### Calculated band gaps of crystals of space group P-3m1 that contain oxygen

Using VASP, the band gaps of 8 crystals of space group P-3m1 that contain oxygen were calculated with PBEsol. The results are set out in the table below. All structures had first been relaxed with PBE, and the calculations were then done on them. The mean atomic mass needs no calculation of this kind, since it follows from the formula alone.

```
crystal,band gap (eV),mean atomic mass (u)
BaSr2Hf3O9,3.557,66
KAlMo2O8,3.977,32
La2O3,3.780,65
CsAg3O2,1.352,81
RbAg3O2,1.258,74
NaFe2O3,0.000,30
KAg3O2,1.215,66
Ba3ZrRu2O9,0.000,57
```

Knowing the band gap of a crystal in this table tells us little about its mean atomic mass. In the series KAg3O2 1.215 eV, RbAg3O2 1.258 eV, CsAg3O2 1.352 eV, only one element changes, moving down its group, and the band gap rises at each step.